Calculations with r2SCAN, run in GPAW, gave the band gaps of 10 crystals that contain carbon, which are listed in the table. The calculations started from crystal structures that had been relaxed with r2SCAN+D3(BJ). No calculation was needed for the mean atomic mass, which followed from the formula.

| crystal | structure | band gap (eV) | mean atomic mass (u) |
|---|---|---|---|
| GeC | WC type | 0.00 | 42.32 |
| Sn2CS2 | I4/mmm | 0.00 | 62.71 |
| GeC | rock salt | 0.00 | 42.32 |
| Hf2CS2 | I4/mmm | 0.00 | 86.62 |
| GeC | NiAs type | 0.00 | 42.32 |
| GeC | P6_3/mmc | 1.24 | 42.32 |
| Ag2C2SN2O | Pm | 2.25 | 39.48 |
| AgCSN | P2_1/m | 2.31 | 41.49 |
| AgCNO | P2_1/m | 3.37 | 37.47 |
| ZnH6C2 | P2_1/c | 4.70 | 10.61 |

Splitting the table gave a mean band gap of 0.31 eV for the 4 crystals that contain germanium and of 2.10 eV for the rest. A larger band gap tended to go with a lower mean atomic mass in this set. The tendency did not hold for AgCSN and Ag2C2SN2O. Although the band gap of AgCSN was larger (2.31 eV, compared with 2.25 eV), its mean atomic mass came out higher (41.49 u, compared with 39.48 u).